Computed mean nearest-neighbour distance and work function for films with (110) faces that contain gold

Using PBEsol as implemented in GPAW, we obtain the mean nearest-neighbour distance and work function of 10 films with (110) faces that contain gold, shown in the table.

```
crystal,crystal structure,film,mean nearest-neighbour distance (Å),work function (eV)
Li2GaAu(110),F-43m,8.7 Å,2.6083,3.928
MnAlAu2(110),Heusler,6.7 Å,2.7141,4.660
Y2CdAuPb2(110),–,"10 Å, Cd at the surface",2.9065,4.216
AlCu2Au(110),Pmmm,4.4 Å,2.5900,4.766
TiAu4(110),I4/m,13.7 Å,2.7787,5.119
CuAu(110),–,"10 Å, Au at the surface",2.6537,4.949
NiAu2(110),–,"9 Å, Ni at the surface",2.5211,4.782
Ti2Cu5Au3(110),–,"10 Å, Ti at the surface",2.6153,4.048
Li4Sc3In3Au2(110),–,"7 Å, Li at the surface",2.8156,3.812
InAuSn2(110),P4/mmm,9.7 Å,2.9871,4.230
```

No consistent trend links the work function to the mean nearest-neighbour distance among the crystals listed. With 2.9871 Å, InAuSn2(110) tops the table in mean nearest-neighbour distance, and NiAu2(110) comes last with 2.5211 Å.